Crystals of space group R-3m that contain carbon: volume per atom, density of states near the Fermi level and formation energy

What follows are calculated volume per atom, density of states near the Fermi level and formation energy for 10 crystals of space group R-3m that contain carbon. I did the calculations in CP2K at the rev-vdW-DF2 level.

```
crystal,volume per atom (Å³),DOS within 0.2 eV of the Fermi level (states/eV per atom),formation energy (eV/atom)
V2WMo2C5,9.871,0.5,-0.16
Zr2Ti2CN3,10.983,0.3,-1.71
Hf2V2WC5,10.533,0.3,-0.65
Nb2V2WC5,10.207,0.5,-0.42
Ta2V2WC5,10.115,0.5,-0.48
Ti2V2WC5,9.668,0.4,-0.65
Zr2Nb2CN3,11.561,0.4,-1.39
Hf2CN,11.862,0.2,-1.69
Zr2Hf2CN3,11.966,0.3,-1.84
Zr2CN,12.468,0.3,-1.56
```

The spread in volume per atom is set by Zr2CN, at 12.468 Å³, and Ti2V2WC5, at 9.668 Å³. I see a general trend: a larger volume per atom usually comes with a lower formation energy.

Nb2V2WC5 and Ti2V2WC5 don't fit the trend. Although Nb2V2WC5 has the larger volume per atom (10.207 Å³ versus 9.668 Å³), its formation energy is higher: −0.42 eV/atom against −0.65 eV/atom. For the 5 crystals that contain vanadium I get a mean volume per atom of 10.079 Å³, against 11.768 Å³ for all the others.